Below are gap between filled and empty levels and maximum atomic spin moment for 13 point defects in crystals that contain oxygen. The values come from PBE0 calculations run in VASP 6.6.1. Before these calculations, all structures had been relaxed with PBE.

| crystal | crystal structure | defect | gap between filled and empty levels (eV) | max. spin moment of an atom (μB) |
|---|---|---|---|---|
| BaZrO3 | cubic perovskite | 25% Fe | 0.0 | 3.893 |
| ZrHfSi2O8 | I-4m2 | 25% Fe | 0.0 | 3.525 |
| Li4H3BrO3 | P2_1/m | 12.5% Co | 2.7 | 1.865 |
| ZrO2 | P2_1/c | 25% Nb | 2.3 | 0.824 |
| GaCuO2 | P6_3/mmc | Ni-doped, cell of 32 atoms | 2.4 | 0.812 |
| Ba3SrNb2O9 | P-3m1 | Mo-doped, cell of 30 atoms | 1.9 | 0.786 |
| HfTiO4 | Cm | 12.5% N | 3.0 | 0.567 |
| MgZn2O3 | P6_3mc | N-doped, cell of 36 atoms | 0.0 | 0.567 |
| Hf2GeO6 | C222 | 16.7% N | 2.8 | 0.560 |
| Li2CuO2 | Immm | 25% F | 1.1 | 0.355 |
| Mg2GeO4 | P-3m1 | Mg vacancy (site 2 of 2), cell of 27 atoms | 0.0 | 0.302 |
| ScTaPb2O6 | Amm2 | Al-doped, cell of 30 atoms | 2.5 | 0.240 |
| KIO3 | P1 | 12.5% Si | 1.2 | 0.167 |

3.893 μB for BaZrO3 with 25% Fe is the largest maximum atomic spin moment listed. The smallest is 0.167 μB, for KIO3 with 12.5% Si. No clear link between gap between filled and empty levels and maximum atomic spin moment appears here. Mean maximum atomic spin moment: 2.747 μB for the 3 crystals that contain zirconium, 0.622 μB for the others.